Here are 10 crystals that contain sodium together with their static permittivity and elastic constant C11. These values are calculated, not measured: the method is PBEsol, and the program is VASP 6.6.1.

| crystal | structure | static relative permittivity | C11 (GPa) |
|---|---|---|---|
| Na3CaYS4 | P-43m | 7.3 | 58.4 |
| NaYS2 | R-3m | 13.2 | 111.3 |
| Na2InH4ClO4 | P4/nmm | 9.0 | 43.1 |
| Na3AsS4 | P-43m | 3.2 | 19.9 |
| NaN3 | R-3m | 4.9 | 34.9 |
| NaLaTe2 | R-3m | 15.3 | 59.5 |
| NaAgF2 | R-3m | 9.4 | 68.7 |
| NaAlTe2 | I-42d | 9.2 | 48.1 |
| Na3CaYSe4 | P-43m | 7.6 | 48.8 |
| Na2NbBiO6 | R3 | 66.1 | 230.2 |

Comparing the columns, crystals with a higher elastic constant C11 mostly have a higher static permittivity as well. Compare Na3CaYS4 and Na2InH4ClO4. Na3CaYS4 has the higher elastic constant C11, 58.4 GPa against 43.1 GPa. But its static permittivity, 7.3, is lower than the 9.0 of Na2InH4ClO4.